**Crystals of three elements compared by densities**

We use VASP 6.6.1 to calculate, with PBE, the densities of 18 crystals of three elements. The table collects the results. We obtain the mean atomic mass from the formula alone, not from the calculations. With PBE, volumes usually come out slightly too large. This lowers the densities slightly.

```
crystal	structure	density (g/cm³)	mean atomic mass (u)
Ni3PdPt4	P4mm	15.84	132.85
W3GePb5	Fmm2	13.89	184.46
Hf2TiC3	I4/mmm	10.30	73.48
Ta3MoSi4	Pm	10.25	93.89
Mn2Ni3Rh3	P-4m2	9.85	74.34
HfSiN2	P4/mmm	8.69	58.65
AlCu2Ag	R-3m	7.70	65.49
TiWO4	P2/c	7.51	49.28
FeCoSi	P-3m1	7.23	47.62
Ti4Co5Ni	P4/mmm	7.12	54.48
SiSnPb4	P3m1	7.05	162.60
GaFe2N3	Imm2	5.98	37.24
Mg2HgO3	Cm	5.91	49.53
ScGaN2	P4/mmm	5.47	35.67
Zr3Ti2Si3	P6_3/mcm	5.36	56.71
ScVC2	R-3m	4.73	29.98
TiVO4	Pmmm	4.35	27.13
MgCuO2	Pm	4.01	29.96
```

The density and the mean atomic mass mostly go up together in this table. Compare HfSiN2 and SiSnPb4. The density of HfSiN2 is higher, 8.69 g/cm³ against 7.05 g/cm³, but its mean atomic mass is lower: 58.65 u against 162.60 u. Why is SiSnPb4 less dense than HfSiN2 although its atoms are heavier? Density equals mean atomic mass over volume per atom, and the volume per atom of SiSnPb4 is 38.271 Å³, against 11.207 Å³ for HfSiN2. That larger volume more than makes up for the heavier atoms. We find the highest density for Ni3PdPt4, at 15.84 g/cm³, and the lowest density for MgCuO2, at 4.01 g/cm³. Compare Ti4Co5Ni and SiSnPb4. Their density nearly matches (7.12 g/cm³, 7.05 g/cm³), while the mean atomic mass clearly differs (54.48 u, 162.60 u). Splitting the table, we find a mean density of 10.94 g/cm³ among the 3 crystals that contain nickel and 7.23 g/cm³ among the remaining ones.